For 6 crystals of space group I4/mcm that contain oxygen, the lattice parameter c and density listed in the table are results of calculations carried out with the unnamed code at the r2SCAN level.

| crystal | c (Å) | density (g/cm³) |
|---|---|---|
| SrRuO3 | 7.97 | 6.48 |
| SrSnO3 | 8.22 | 6.38 |
| SrTaO3 | 8.08 | 8.04 |
| CaTiO3 | 7.78 | 4.04 |
| SrPbO3 | 8.62 | 7.71 |
| SrTiO3 | 7.83 | 5.11 |

At one end of the range of densities stands SrTaO3 with 8.04 g/cm³, at the other CaTiO3 with 4.04 g/cm³. In most of these crystals a larger lattice parameter c is matched by a higher density, although this holds as a tendency rather than a rule. One pair that goes against it is SrSnO3 and SrRuO3. Although SrSnO3 has the larger lattice parameter c, 8.22 Å compared with 7.97 Å, its density of 6.38 g/cm³ is lower than the 6.48 g/cm³ of SrRuO3.